Calculations with PBE in VASP were carried out for 7 crystals of space group P-3m1 that contain silicon, and the resulting volumes per atom are tabulated below. Values of the mean atomic mass derive from the formula rather than from the calculations.

| crystal | volume per atom (Å³) | mean atomic mass (u) |
|---|---|---|
| SiSn5 | 34.2 | 103.6 |
| Si2Sb2Te | 25.2 | 85.5 |
| Sc2Si3 | 19.3 | 34.8 |
| Ga4Si | 18.5 | 61.4 |
| Si4Se | 17.6 | 38.3 |
| CoSi2 | 16.1 | 38.4 |
| Si2B3 | 9.4 | 17.7 |

The volume per atom ranges from 9.4 Å³ for Si2B3 to 34.2 Å³ for SiSn5. Crystals with a higher mean atomic mass tend to have a larger volume per atom as well. This does not hold for CoSi2 and Sc2Si3. The mean atomic mass of CoSi2 is higher, 38.4 u against 34.8 u, while its volume per atom is smaller, 16.1 Å³ against 19.3 Å³.

With PBE, volumes are usually obtained slightly too large, so the densities come out slightly too low.